Crystals that contain platinum, with calculated effective electron mass and band gap

Calculations with PBEsol in SIESTA gave the effective electron mass and band gap of 11 crystals that contain platinum, which are collected in the table. Structural relaxation had been carried out earlier with PBE, not with the method of these calculations. Unlike the other columns, the mean atomic mass was not calculated but derived from the formula.

| crystal | structure | electron mass (mₑ) | band gap (eV) | mean atomic mass (u) |
|---|---|---|---|---|
| TiPt2SnS8 | C2/m | 0.372 | 0.309 | 67.77 |
| ZrPt2SnS8 | C2/m | 0.367 | 0.419 | 71.38 |
| Ti4Ni3PtSi4 | P-43m | 0.881 | 0.459 | 56.25 |
| HfPt2SnS8 | C2/m | 0.363 | 0.474 | 78.65 |
| Ti2AlPt2P | R3m | 0.549 | 0.650 | 90.64 |
| Ti4NiPt3Si4 | P-43m | 1.347 | 0.851 | 78.98 |
| Ti3Pt3SiGe2 | P3m1 | 0.544 | 0.853 | 100.24 |
| Cs2PtI3Cl3 | R3m | 0.788 | 1.056 | 105.33 |
| Zr2Pt2SiGe | R3m | 1.136 | 1.250 | 112.22 |
| CaMgPt3O8 | R3m | 1.132 | 1.282 | 59.82 |
| CaZnPt3O8 | R3m | 1.242 | 1.320 | 62.98 |

Of all entries, Ti4NiPt3Si4 has the largest effective electron mass (1.347 mₑ) and HfPt2SnS8 the smallest (0.363 mₑ). In general, the band gap is larger where the effective electron mass is larger. Compared with Ti3Pt3SiGe2, Ti4Ni3PtSi4 has a larger effective electron mass, 0.881 mₑ against 0.544 mₑ. Its band gap, however, is smaller: 0.459 eV against 0.853 eV. Likewise, Ti4NiPt3Si4 has the larger effective electron mass when compared with CaMgPt3O8, with 1.347 mₑ against 1.132 mₑ. Its band gap is nevertheless smaller: 0.851 eV for Ti4NiPt3Si4 and 1.282 eV for CaMgPt3O8. A mean effective electron mass of 0.367 mₑ is found for the 3 crystals that contain sulfur, and one of 0.952 mₑ for the others.